**Computed densities of states at the Fermi level of crystals that contain iridium**

This record gives calculated densities of states at the Fermi level for 9 crystals that contain iridium. The calculations were run in FLEUR with PBE. All calculations used structures previously relaxed at the PBEsol level. The mean atomic mass was not a result of the calculations. It followed from the chemical formula.

| crystal | structure | mean atomic mass (u) | DOS at the Fermi level (states/eV per atom) |
|---|---|---|---|
| CoIr3Sn4 | R3 | 138.80 | 0.20 |
| TlIr2Si2 | P-3m1 | 129.00 | 0.27 |
| TlIr2Pb2 | P-3m1 | 200.64 | 0.32 |
| AlCuIr | P3m1 | 94.25 | 0.40 |
| CoIrRuSi6 | I4mm | 57.86 | 0.44 |
| PtIr3Sn4 | R3 | 155.82 | 0.45 |
| TaAl2Ir | I-4m2 | 106.78 | 0.56 |
| CuIrMo2 | Pmm2 | 111.92 | 0.70 |
| InFe3Ir4 | Pmmm | 131.40 | 1.01 |

Sorting the entries by density of states at the Fermi level did not bring any order into the mean atomic mass. The upper end of the density of states at the Fermi level range was 1.01 states/eV per atom, for InFe3Ir4. The lower end was 0.20 states/eV per atom, for CoIr3Sn4.